This table collects calculated band gaps for 8 crystals of space group Cm that contain arsenic. The calculations were carried out in VASP with HSE06. The crystal structures had already been relaxed with r2SCAN before these calculations were done. The mean atomic mass was not calculated but simply worked out from each formula.

```
crystal,mean atomic mass (u),band gap (eV)
BaSrAs2O6,47.1,2.31
Al2AsP,40.0,2.13
Al6SbAs3P2,47.5,2.13
Al4SbAs3,56.8,1.83
Ga4In2As3P3,68.9,1.34
AlGaIn2As3P,72.8,1.33
Ga6SbAs2P3,65.2,1.28
GaIn5As5P,87.5,0.62
```

Of the crystals in the table, BaSrAs2O6 has the largest band gap (2.31 eV) and GaIn5As5P has the smallest band gap (0.62 eV). On the whole, crystals with a larger band gap have a lower mean atomic mass, although the pattern is not perfect. BaSrAs2O6 goes against this. Its band gap is larger than that of Al2AsP (2.31 eV against 2.13 eV), yet its mean atomic mass is higher (47.1 u against 40.0 u). For the 4 crystals that contain gallium, the average band gap comes to 1.14 eV, against 2.10 eV for the remaining crystals.